## The volume per atom and minimum direct gap of crystals that contain sulfur

The table below lists the volume per atom and minimum direct gap of 12 crystals that contain sulfur, which we calculate with HSE06 in VASP.

| crystal | structure | volume per atom (Å³) | minimum direct gap (eV) |
|---|---|---|---|
| ZrSO | P4/nmm | 13.562 | 1.6 |
| AlAgS2 | R-3m | 19.716 | 3.2 |
| LaAlS3 | R-3c | 20.286 | 2.2 |
| MgZnS2 | P-4m2 | 21.266 | 3.8 |
| MgZnS2 | Pmc2_1 | 21.296 | 3.9 |
| MgZn3Cd2S6 | P31m | 22.202 | 2.9 |
| BaTiS3 | P4mm | 22.333 | 1.3 |
| CaS2 | Immm | 23.525 | 2.9 |
| LaLuS3 | Pnma | 24.442 | 3.5 |
| Ge2Bi2S5 | Cm | 25.484 | 1.1 |
| Sc4ZnAs4S | R3m | 26.833 | 2.1 |
| AgBiS2 | R3m | 27.536 | 2.6 |

The volume per atom is largest for AgBiS2, at 27.536 Å³, and smallest for ZrSO, at 13.562 Å³. Comparing the minimum direct gap with the volume per atom, we see no consistent pattern in this table.